**Crystals of four elements: effective electron mass and minimum direct gap**

In this section we turn to 20 crystals of four elements, whose effective electron mass and minimum direct gap were calculated with PW91 using FLEUR MaX-R8.1 and are set out in the table below. The crystal structures used here had been relaxed beforehand with PBEsol. The mean atomic mass in the table is not a result of the calculations but follows directly from the chemical formula.

| crystal | mean atomic mass (u) | electron mass (mₑ) | minimum direct gap (eV) |
|---|---|---|---|
| Sr2GaSbO6 (Fm-3m) | 46.27 | 0.2 | 1.1 |
| KCuAgI3 (Pmm2) | 98.54 | 0.2 | 1.6 |
| Mg3ZnSeS3 (Pmm2) | 39.18 | 0.2 | 2.6 |
| MgZnCdS3 (P3m1) | 49.71 | 0.2 | 1.3 |
| K2NbBiO6 (Fm-3m) | 47.61 | 0.3 | 0.5 |
| Mg2ZnCdO4 (P4mm) | 36.30 | 0.3 | 2.2 |
| MgZnPbS3 (P3m1) | 65.51 | 0.3 | 1.7 |
| ScGa2InO6 (R3) | 39.52 | 0.3 | 3.1 |
| GaInAg2O4 (P2/m) | 58.03 | 0.3 | 0.5 |
| Sr2ZrSnO6 (P4/mmm) | 48.12 | 0.3 | 3.1 |
| Li2GaInO4 (P2/m) | 32.80 | 0.4 | 2.9 |
| Ba2TiPbO6 (Fm-3m) | 62.57 | 0.4 | 1.6 |
| LuYAl2O6 (Fm-3m) | 41.38 | 0.5 | 3.0 |
| LaYAl2O6 (Fm-3m) | 37.78 | 0.5 | 3.2 |
| Sr2ZrSnO6 (I4/m) | 48.12 | 0.5 | 4.2 |
| Sc2AlInN4 (P2/m) | 35.97 | 0.5 | 1.5 |
| LaSc2InO6 (R3) | 43.96 | 0.6 | 3.3 |
| LaLuSc2O6 (R3) | 49.98 | 1.6 | 4.2 |
| LaLuAl2O6 (R32) | 46.38 | 1.8 | 5.0 |
| LaScAl2O6 (R32) | 33.38 | 2.1 | 3.8 |

A tendency can be seen between the two properties, in that a larger minimum direct gap usually comes with a larger effective electron mass. A departure from this tendency is seen for ScGa2InO6 and Sc2AlInN4. Of the two, ScGa2InO6 has the larger minimum direct gap, 3.1 eV compared with 1.5 eV, whereas its effective electron mass, 0.3 mₑ, is smaller than the 0.5 mₑ of Sc2AlInN4. KCuAgI3 and K2NbBiO6 form another such case. The minimum direct gap of KCuAgI3 (1.6 eV) is larger than that of K2NbBiO6 (0.5 eV), and still the effective electron mass of KCuAgI3 is smaller, at 0.2 mₑ compared with 0.3 mₑ. The 5 crystals that contain lanthanum have a mean minimum direct gap of 3.9 eV, whereas the others average 2.1 eV. The calculations leave open whether all of the crystals considered can be made, and a number of them exist only on paper.